Values of band gaps were computed with r2SCAN+D3(BJ) in the unnamed plane-wave code for 15 crystals that contain indium. They are listed below. Structural relaxation had been carried out beforehand with PBE. Unlike the other columns, the mean atomic mass is not calculated but taken from the formula.

```
crystal           band gap (eV)  mean atomic mass (u)
Ga3InBi4 (Cm)             0.000                144.99
GaIn2Sb3 (Cm)             0.000                110.77
In3Sb2As (P3m1)           0.000                110.48
Ga3InSb4 (Cm)             0.000                101.38
In4CdAs4S (R3m)           0.000                 90.34
GaInAsN (R3m)             0.000                 68.37
GaIn5N6 (Cm)              0.000                 60.66
AlIn5N6 (Cm)              0.333                 57.09
GaIn2N3 (Cm)              0.380                 56.90
In2O3 (C2/m)              1.280                 55.53
Y2ScInN4 (I-4m2)          1.230                 49.20
AlGaIn2N4 (P3m1)          0.881                 47.80
Ga3InN4 (Cm)              1.207                 47.50
ScInN2 (C2)               2.175                 46.95
Sc4AlInN6 (C2)            1.478                 33.81
```

For most crystals in the table, a larger band gap corresponds to a lower mean atomic mass. One exception is In2O3. Its band gap is larger than that of AlGaIn2N4 (1.280 eV against 0.881 eV), but its mean atomic mass, 55.53 u, is higher than that of AlGaIn2N4, 47.80 u. The 3 crystals that contain scandium have a mean band gap of 1.628 eV. For the others, the mean is 0.340 eV.